# Values of gap between filled and empty levels, outward shift of the neighbours and maximum shift of a host atom across tin vacancies in crystals that contain sulfur

What follows are 13 tin vacancies in crystals that contain sulfur with their gap between filled and empty levels, outward shift of the neighbours and maximum shift of a host atom. Every value comes from our own r2SCAN calculations in VASP 6.6.1.

```
crystal    crystal structure                                               defect  gap between filled and empty levels (eV)  mean outward shift of neighbours (Å)  max. shift of a host atom (Å)
Sr2SnS4                 Ama2                         Sn vacancy, cell of 27 atoms                                      1.60                                  -0.6                           2.68
HfSn3S8                 R-3m                         Sn vacancy, cell of 23 atoms                                      1.22                                  -0.2                           0.82
ZrSn2S6                    –                  Sn vacancy, sheet, cell of 26 atoms                                      1.21                                  -0.3                           2.04
TiSn3SeS7                 Cm           Sn vacancy (next to 6 S), cell of 23 atoms                                      1.04                                  -0.2                           0.95
SnSeS                     C2  Sn vacancy (next to 2 S and 4 Se), cell of 23 atoms                                      0.80                                   0.0                           1.41
Sn2SeS3                 Imm2  Sn vacancy (next to 4 S and 2 Se), cell of 23 atoms                                      0.39                                   0.0                           1.23
Mg2SnS3                 Immm                         Sn vacancy, cell of 29 atoms                                      0.24                                   0.0                           0.18
Sn3Te2S                P-3m1  Sn vacancy (next to 3 S and 3 Te), cell of 23 atoms                                      0.00                                   0.2                           0.39
Cu2ZnSnS4                I-4                         Sn vacancy, cell of 31 atoms                                      0.00                                  -0.1                           0.17
Ge3SnSe3S                R3m                         Sn vacancy, cell of 31 atoms                                      0.00                                   0.0                           0.74
Sn2SO3                  R-3m           Sn vacancy (6-fold site), cell of 23 atoms                                      0.00                                   0.4                           0.41
Sn3TeSeS                P3m1  Sn vacancy (next to 3 S and 3 Se), cell of 23 atoms                                      0.00                                   0.2                           0.39
GeSnSeS                  R3m                         Sn vacancy, cell of 27 atoms                                      0.00                                   0.1                           0.28
```

There is a rough trend in the table: a larger outward shift of the neighbours mostly comes with a smaller gap between filled and empty levels. An exception to watch for is the Sn vacancy in SnSeS. Its outward shift of the neighbours of 0.0 Å is above the -0.1 Å of the Sn vacancy in Cu2ZnSnS4, and still its gap between filled and empty levels (0.80 eV) is larger than that of the Sn vacancy in Cu2ZnSnS4 (0.00 eV).